# Calculated maximum atomic spin moment, density of states near the Fermi level and degree of spin polarisation near the Fermi level for crystals of two elements

The values in the following table, the maximum atomic spin moment, density of states near the Fermi level and degree of spin polarisation near the Fermi level of 7 crystals of two elements, were obtained from PBE calculations in SIESTA. All structures had been relaxed with LDA before the properties were calculated with a different method. Only the mean atomic mass is not a calculated result. It is obtained from the formula.

```
crystal   structure  max. spin moment of an atom (μB)  DOS within 0.2 eV of the Fermi level (states/eV per atom)  mean atomic mass (u)  degree of spin polarisation (%)
Cr3Fe2         C2/m                             1.770                                                       0.94                  53.5                            23.67
FeNi      CsCl type                             2.693                                                       1.49                  57.3                            79.29
FeNi3    Cu3Au type                             2.772                                                       0.69                  58.0                            56.86
Co4Cu          Immm                             1.585                                                       0.95                  59.9                            67.73
MnIr         P4/mmm                             1.253                                                       0.91                 123.6                            16.82
FePt      CsCl type                             2.982                                                       1.31                 125.5                            81.31
CoIr           R-3m                             1.326                                                       1.31                 125.6                             7.43
```

Crystals with a higher degree of spin polarisation near the Fermi level tend to have a larger maximum atomic spin moment as well. Not every pair fits, however. Compared with FeNi3, FeNi has the higher degree of spin polarisation near the Fermi level, 79.29 % against 56.86 %, and still its maximum atomic spin moment of 2.693 μB is smaller than the 2.772 μB of FeNi3. Among these crystals, MnIr has the smallest maximum atomic spin moment, 1.253 μB, and FePt the largest, 2.982 μB.